The following 7 crystals of space group P3m1 that contain oxygen were calculated with r2SCAN, using VASP. For each crystal the table shows the mean nearest-neighbour distance and density.

```
crystal    mean nearest-neighbour distance (Å)  density (g/cm³)
AlCuO2                                  1.8178              4.6
CaZn2O3                                 2.0192              4.4
HfSi2GeO8                               1.6527              2.9
ZrSi2GeO8                               1.6551              2.3
TiSi2GeO8                               1.6606              2.2
Mg2ZnO3                                 1.9702              3.8
MgCd2SnO4                               2.1289              5.6
```

Crystals with a higher density mostly have a larger mean nearest-neighbour distance as well, though this is a tendency and not a strict rule. HfSi2GeO8 and TiSi2GeO8 go against this trend. HfSi2GeO8 has the higher density of the two (2.9 g/cm³ against 2.2 g/cm³), yet its mean nearest-neighbour distance (1.6527 Å) is smaller than that of TiSi2GeO8 (1.6606 Å). Looking at the density column, the largest value is 5.6 g/cm³ for MgCd2SnO4 and the smallest is 2.2 g/cm³ for TiSi2GeO8. Averaged over the 3 crystals that contain germanium, the density is 2.5 g/cm³. For the remaining crystals the mean is 4.6 g/cm³. The series TiSi2GeO8 2.2 g/cm³, ZrSi2GeO8 2.3 g/cm³, HfSi2GeO8 2.9 g/cm³ replaces one element by the next one down its group each time. The density goes up at each step.

Calculations of this kind do not tell us whether all of these crystals can actually be made, and some of them exist only on paper.